The following table contains calculated net spin moment per atom, density of states near the Fermi level and degree of spin polarisation near the Fermi level for 8 crystals that contain copper. All calculations used PBEsol and were run in SIESTA 5.4.2.

```
crystal	structure	net moment per atom (μB)	DOS within 0.2 eV of the Fermi level (states/eV per atom)	degree of spin polarisation (%)
Al5CoCu3	P2/m	0.1	0.45	19.2
CoCuAg2	Ama2	0.4	0.74	57.1
CoCuAg2	Pmm2	0.4	0.96	69.2
Co4NiCu5	Cm	0.7	1.00	62.4
CoNiCu	Cm	0.7	1.08	68.5
Co3Ni2Cu3	Pmm2	0.7	1.17	70.0
FeCoCu	P3m1	1.2	1.08	43.6
Mn2CdCuSb2	R3m	1.3	0.49	22.4
```

Crystals with a higher density of states near the Fermi level generally also have a higher degree of spin polarisation near the Fermi level, although the trend is not without exceptions. FeCoCu and CoCuAg2 (Pmm2) depart from this trend: FeCoCu has the higher density of states near the Fermi level (1.08 states/eV per atom against 0.96 states/eV per atom), yet its degree of spin polarisation near the Fermi level is lower (43.6 % against 69.2 %). Co3Ni2Cu3 shows the highest density of states near the Fermi level of all entries, 1.17 states/eV per atom. At the other end of the range lies Al5CoCu3, with 0.45 states/eV per atom. A mean density of states near the Fermi level of 1.08 states/eV per atom is found for the 3 crystals that contain nickel, and a mean of 0.74 states/eV per atom for all others.